# Transverse speed of sound, longitudinal speed of sound and Poisson's ratio of crystals that contain tantalum

Here we look at 7 crystals that contain tantalum. For each of them the table gives the transverse speed of sound, longitudinal speed of sound and Poisson's ratio, calculated with optB88-vdW in SIESTA.

```
crystal         structure  transverse speed of sound (km/s)  longitudinal speed of sound (km/s)  Poisson's ratio
KTaO3    cubic perovskite                             4.311                               7.269            0.229
TiTaN2               Imm2                             4.353                               7.385            0.234
TaTe4              P4/mcc                             1.770                               3.022            0.239
BaTaO3   cubic perovskite                             3.407                               6.041            0.267
TaNbAs2              Imm2                             3.005                               5.397            0.275
SrTaO3   cubic perovskite                             3.367                               6.253            0.296
CaTaO3   cubic perovskite                             3.149                               6.437            0.343
```

Of all the crystals listed, TiTaN2 has the highest longitudinal speed of sound, at 7.385 km/s. The lowest longitudinal speed of sound belongs to TaTe4, at 3.022 km/s. There is a tendency in the table for the longitudinal speed of sound to be higher where the transverse speed of sound is higher. BaTaO3 and CaTaO3 are one example that goes against this tendency. BaTaO3 has the higher transverse speed of sound (3.407 km/s against 3.149 km/s), but its longitudinal speed of sound is lower: 6.041 km/s against 6.437 km/s. The series CaTaO3 6.437 km/s, SrTaO3 6.253 km/s, BaTaO3 6.041 km/s differs in a single element, taken further down the same group each time. Along it the longitudinal speed of sound drops at every step. The mean longitudinal speed of sound is 6.500 km/s for the 4 crystals that contain oxygen, and 5.268 km/s for those that do not.